# Calculated mean nearest-neighbour distance, Young's modulus, transverse speed of sound and formation energy for crystals that contain scandium

This memo reports mean nearest-neighbour distance, Young's modulus, transverse speed of sound and formation energy for 7 crystals that contain scandium. All values come from SevenNet-l3i5 calculations in SevenNet 0.13.0.

```json
[
  {"crystal": "Sc6AlN7", "structure": "C2/m", "mean nearest-neighbour distance (Å)": 2.183, "Young's modulus (GPa)": 335.4, "transverse speed of sound (km/s)": 5.7, "formation energy (eV/atom)": -1.799},
  {"crystal": "Sc5Al2N7", "structure": "C2/m", "mean nearest-neighbour distance (Å)": 2.116, "Young's modulus (GPa)": 331.9, "transverse speed of sound (km/s)": 5.7, "formation energy (eV/atom)": -1.675},
  {"crystal": "Sc2AlInN4", "structure": "P2/m", "mean nearest-neighbour distance (Å)": 2.192, "Young's modulus (GPa)": 216.7, "transverse speed of sound (km/s)": 4.0, "formation energy (eV/atom)": -1.098},
  {"crystal": "ScNbO4", "structure": "Cmmm", "mean nearest-neighbour distance (Å)": 2.025, "Young's modulus (GPa)": 212.3, "transverse speed of sound (km/s)": 4.2, "formation energy (eV/atom)": -2.957},
  {"crystal": "ScAlO3", "structure": "Cm", "mean nearest-neighbour distance (Å)": 1.873, "Young's modulus (GPa)": 174.5, "transverse speed of sound (km/s)": 4.3, "formation energy (eV/atom)": -3.137},
  {"crystal": "LaLuYScO6", "structure": "R3", "mean nearest-neighbour distance (Å)": 2.185, "Young's modulus (GPa)": 144.4, "transverse speed of sound (km/s)": 3.2, "formation energy (eV/atom)": -3.472},
  {"crystal": "LaSc2S3", "structure": "Immm", "mean nearest-neighbour distance (Å)": 2.630, "Young's modulus (GPa)": 94.0, "transverse speed of sound (km/s)": 2.8, "formation energy (eV/atom)": -1.946}
]
```

Crystals that contain aluminium, 4 in all, average 4.9 km/s in transverse speed of sound, against 3.4 km/s for the remainder. A higher transverse speed of sound usually goes with a higher Young's modulus in this set. The trend fails for ScAlO3 against Sc2AlInN4: ScAlO3 leads in transverse speed of sound (4.3 km/s against 4.0 km/s), but its Young's modulus is lower (174.5 GPa against 216.7 GPa).